# Mean nearest-neighbour distance, minimum direct gap and minimum optical phonon frequency of crystals that contain oxygen

Here we look at 8 crystals that contain oxygen. Their mean nearest-neighbour distance, minimum direct gap and minimum optical phonon frequency were calculated with r2SCAN in the unnamed code and are given in the table.

```
crystal    structure  mean nearest-neighbour distance (Å)  minimum direct gap (eV)  min. optical phonon at Γ (cm⁻¹)
BeO         wurtzite                                1.643                    8.551                           340.14
LaLuIn2O6        R32                                2.154                    3.384                          -162.40
Sr2ZrPbO6      Fm-3m                                2.246                    3.300                          -186.78
Zr2HfTiO8       Immm                                2.018                    3.048                            61.06
Li2CrO4         Cmcm                                1.744                    2.776                            97.55
MgZn3O4         C2/m                                2.114                    2.379                           136.12
YV2GaO8          I-4                                1.798                    2.277                           -83.91
BaW2O6          C2/m                                1.987                    1.666                            82.87
```

The mean nearest-neighbour distance spans from 1.643 Å for BeO to 2.246 Å for Sr2ZrPbO6. On the whole, the mean nearest-neighbour distance goes down as the minimum optical phonon frequency goes up: where the minimum optical phonon frequency is higher, the mean nearest-neighbour distance tends to be smaller. The tendency does not hold everywhere. Compare MgZn3O4 and YV2GaO8: the minimum optical phonon frequency is 136.12 cm⁻¹ for MgZn3O4 and -83.91 cm⁻¹ for YV2GaO8, while the mean nearest-neighbour distance is 2.114 Å for MgZn3O4 and 1.798 Å for YV2GaO8, so the mean nearest-neighbour distance of MgZn3O4 is larger. A short word on reading the phonon frequencies below: where a value is negative, the frequency is in fact imaginary, which means the structure is unstable in this form.